Calculations with PBE in VASP provided the volume per atom and density of 14 crystals of space group R-3c that contain silicon, which are presented in the following table. The mean atomic mass given in the table is not a calculated quantity. It follows directly from the chemical formula.

```
crystal  volume per atom (Å³)  mean atomic mass (u)  density (g/cm³)
Si2C3                    9.49                 18.44              3.2
Si3C2                   11.14                 21.66              3.2
Si3N2                   12.57                 22.45              3.0
Si3O                    12.62                 25.06              3.3
Mg2Si3                  23.72                 26.57              1.9
SiS3                    17.34                 31.07              3.0
Ca3Si2                  28.11                 35.28              2.1
Sc3Si2                  23.76                 38.21              2.7
Ga2Si3                  18.15                 44.74              4.1
Si3Se2                  28.66                 48.44              2.8
Si2As3                  19.81                 56.19              4.7
MgSiSe3                 21.44                 57.86              4.5
Sr3Si2                  38.77                 63.81              2.7
Si3Sb2                  25.63                 65.55              4.2
```

A positive relation between mean atomic mass and volume per atom is apparent. Crystals whose mean atomic mass is higher generally have a larger volume per atom, though not in every case. One departure from the trend concerns Si2As3 and Ca3Si2. With 56.19 u against 35.28 u, Si2As3 has the higher mean atomic mass, but its volume per atom (19.81 Å³) is smaller than that of Ca3Si2 (28.11 Å³). The tendency is also not borne out by Ga2Si3 and Mg2Si3. In this case the crystal with the higher mean atomic mass, Ga2Si3 at 44.74 u versus 26.57 u, has the smaller volume per atom, 18.15 Å³ against 23.72 Å³. Of all entries, Sr3Si2 has the largest volume per atom and Si2C3 the smallest volume per atom, at 38.77 Å³ and 9.49 Å³ respectively.

Since PBE usually gives slightly larger volumes than measured, the resulting densities are expected to be slightly too low.